# Distance to the site's neighbours and maximum gap near the Fermi level of point defects in crystals that contain oxygen

This table gives distance to the site's neighbours and maximum gap near the Fermi level for 16 point defects in crystals that contain oxygen. The values are not measured. They were calculated with PBEsol, using the unnamed code.

```
crystal   crystal structure                      defect  mean distance to neighbours (Å)  max. gap near the Fermi level (eV)
CrBO3                  R-3c  Fe-doped, cell of 40 atoms                             1.94                               0.530
MgZn2O3                Pmm2  La-doped, cell of 48 atoms                             2.26                               1.224
ZnO                wurtzite  Bi-doped, cell of 48 atoms                             2.23                               1.236
MoBi6O12                R-3                     8.33% S                             2.65                               1.568
ZnSnO3                  R-3  Se-doped, cell of 40 atoms                             2.46                               1.607
CdSO4                Pmn2_1   N-doped, cell of 24 atoms                             1.59                               2.088
Ta2O5                  Cmmm                       20% H                             1.87                               2.194
LaAlO3                 R-3c                       25% P                             2.10                               2.339
BaTiO3                 Amm2  In-doped, cell of 40 atoms                             2.14                               2.476
TiZnO3                  R3c  In-doped, cell of 40 atoms                             2.17                               2.811
MgH2SeO5               C2/c  Ga-doped, cell of 36 atoms                             2.04                               2.972
TiAl2O5                Cmcm  Sn-doped, cell of 48 atoms                             2.04                               3.184
K3TaO8                I-42m  Cs-doped, cell of 24 atoms                             2.87                               3.278
TiO2                 P6_422                     16.7% F                             1.95                               3.391
Y2Si2O7                C2/m   B-doped, cell of 33 atoms                             1.49                               4.382
SiO2                     P1   S-doped, cell of 60 atoms                             2.11                               4.853
```

The largest distance to the site's neighbours in the table belongs to Cs-doped K3TaO8 (2.87 Å), and the smallest to B-doped Y2Si2O7 (1.49 Å). In this table, the maximum gap near the Fermi level and the distance to the site's neighbours show no clear relation.